# Minimum direct gaps of crystals that contain tin

For 18 crystals that contain tin, we calculated the minimum direct gaps with optB88-vdW, using VASP. The results are collected in the table below. Relaxation of the crystal structures had been carried out earlier, with PBEsol. Unlike the other columns, the mean atomic mass is fixed by the formula and was not calculated.

| crystal | minimum direct gap (eV) | mean atomic mass (u) |
|---|---|---|
| Ca2ZrSnO6 (I4/m) | 4.4 | 39 |
| Sr2TiSnO6 (I4/m) | 3.1 | 44 |
| Sr2ZrSnO6 (I4/m) | 4.2 | 48 |
| Sr2ZrSnO6 (P4/mmm) | 3.1 | 48 |
| SnO2 (Pbcn) | 1.3 | 50 |
| Ba3Ti2SnO9 (Cmmm) | 2.4 | 51 |
| GeSn2N4 (P2_1/m) | 0.6 | 52 |
| HfZn2SnO6 (R3) | 2.8 | 52 |
| SrTiSnPbO6 (P4/mmm) | 2.4 | 56 |
| Sn3N4 (P6_3/m) | 0.2 | 59 |
| SrZrSnPbO6 (P4/mmm) | 2.4 | 60 |
| Zr2SnPbO6 (P4/mmm) | 2.1 | 60 |
| CaSnPbCl6 (P312) | 2.9 | 64 |
| Hf2SnPbO6 (P4/mmm) | 2.2 | 78 |
| Cd2Sn2SeS3 (Cm) | 0.6 | 80 |
| GeSnTeSe (R3m) | 0.3 | 99 |
| MoSn2 (P6_222) | 0.3 | 111 |
| GeSnTe2 (R-3m) | 0.3 | 112 |

The minimum direct gap ranges from 0.2 eV for Sn3N4 to 4.4 eV for Ca2ZrSnO6. In general, the minimum direct gap is smaller where the mean atomic mass is higher, with some exceptions. CaSnPbCl6 runs against this trend. Its mean atomic mass is higher than that of SnO2 (64 u against 50 u), yet its minimum direct gap is larger (2.9 eV against 1.3 eV). A similar mean atomic mass does not imply a similar minimum direct gap, as Sn3N4 and SrZrSnPbO6 show: 59 u and 60 u in mean atomic mass, but 0.2 eV and 2.4 eV in minimum direct gap.